**Computed effective hole mass, formation energy and volume per atom for crystals of space group I-4**

Listed below are 14 crystals of space group I-4 together with their effective hole mass, formation energy and volume per atom. These quantities were computed at the HSE06 level, and VASP 6.6.1 was used for all calculations.

\begin{tabular}{lrrr}
\hline
crystal & hole mass (mₑ) & formation energy (eV/atom) & volume per atom (Å³) \\
\hline
Cd2SnPbP4 & 0.1 & -0.0460 & 26.2 \\
BeCdGe2As4 & 0.2 & -0.1725 & 22.4 \\
Ga4SiGeSe2 & 0.2 & -0.3285 & 23.7 \\
In4SeC2S & 0.2 & 0.1053 & 21.3 \\
ZnBeGeSnP4 & 0.2 & -0.2580 & 19.9 \\
Be2GeSnP4 & 0.3 & -0.3019 & 18.5 \\
AlGaCu2Te4 & 0.3 & -0.4703 & 27.6 \\
Ga4SeC2S & 0.3 & -0.1982 & 16.4 \\
AlCdCuHgSe4 & 0.3 & -0.6709 & 25.2 \\
SiSnPb2P4 & 0.4 & 0.0736 & 24.8 \\
Al4SeC2S & 0.4 & -0.6085 & 15.8 \\
GeSnS4 & 0.7 & -0.3693 & 27.0 \\
InCdAgSiSe4 & 0.7 & -0.3132 & 29.0 \\
ScInAg2S4 & 2.1 & -0.9075 & 24.6 \\
\hline
\end{tabular}

The smallest volume per atom is obtained for Al4SeC2S, with 15.8 Å³, and the largest for InCdAgSiSe4, with 29.0 Å³. When the effective hole mass is compared with the volume per atom, no clear pattern emerges. In the series Al4SeC2S 15.8 Å³, Ga4SeC2S 16.4 Å³, In4SeC2S 21.3 Å³, only one element changes, moving down a group of the periodic table, and the volume per atom increases at each step.